Point defects in crystals that contain vanadium: gap between filled and empty levels and defect formation energy

This table holds calculated values of the gap between filled and empty levels and defect formation energy for 18 point defects in crystals that contain vanadium. The calculations were done in Quantum ESPRESSO 7.5 at the PBEsol level.

| crystal | crystal structure | defect | gap between filled and empty levels (eV) | defect formation energy (eV) |
|---|---|---|---|---|
| Ta2NbVO10 | Pm | Nb-on-Ta antisite (site 1 of 2), cell of 28 atoms | 1.604 | 0.45 |
| Mg2VBO6 | R3 | F interstitial, cell of 41 atoms | 0.416 | 0.39 |
| MgV2O6 | C2/m | O vacancy (2-fold site), cell of 26 atoms | 0.252 | 4.57 |
| VCoNiSi3 | R3m | Co-on-Si antisite (next to 3 Co and 1 Ni), cell of 24 atoms | 0.208 | 2.18 |
| LiMgVO4 | Cmcm | V vacancy, cell of 27 atoms | 0.151 | 16.19 |
| HfTi2VO8 | Pm | O vacancy (site 8 of 8), cell of 23 atoms | 0.140 | 5.89 |
| CaV2O6 | C2/m | O vacancy (site 2 of 3), cell of 26 atoms | 0.119 | 4.84 |
| V2ZnO6 | C2 | V-on-Zn antisite, cell of 36 atoms | 0.024 | −1.85 |
| YVO4 | I4_1/amd | Y vacancy, cell of 35 atoms | 0.000 | 15.93 |
| Li3VO4 | Pmn2_1 | Cu interstitial, cell of 33 atoms | 0.000 | 3.26 |
| NbVO5 | Cc | V vacancy, cell of 27 atoms | 0.000 | 15.31 |
| Sr3VMnO8 | R3m | O vacancy (site 3 of 4), cell of 25 atoms | 0.000 | 4.54 |
| V3Ga3N8 | Pm | V vacancy (site 1 of 3), cell of 27 atoms | 0.000 | 8.25 |
| Li3VCo2O6 | C2/m | Li vacancy (site 2 of 2), cell of 23 atoms | 0.000 | 1.92 |
| NaVO2 | R-3m | O vacancy, +1.5% biaxial strain in the (001) plane, cell of 35 atoms | 0.000 | 5.37 |
| BiVO4 | I4_1/a | O vacancy, cell of 23 atoms | 0.000 | 4.27 |
| VSO5 | P4/n | H interstitial, cell of 29 atoms | 0.000 | −0.11 |
| VGaHg4O8 | F222 | Hg vacancy (site 1 of 2), cell of 27 atoms | 0.000 | 3.00 |

For the defect formation energy, the two extremes are the V vacancy in LiMgVO4, at 16.19 eV, and the V-on-Zn antisite in V2ZnO6, at −1.85 eV. In this table, the defect formation energy and the gap between filled and empty levels show no clear relation to each other.

We treat the defects as neutral, and we take the pure elements as the reservoir for atoms that are added or removed.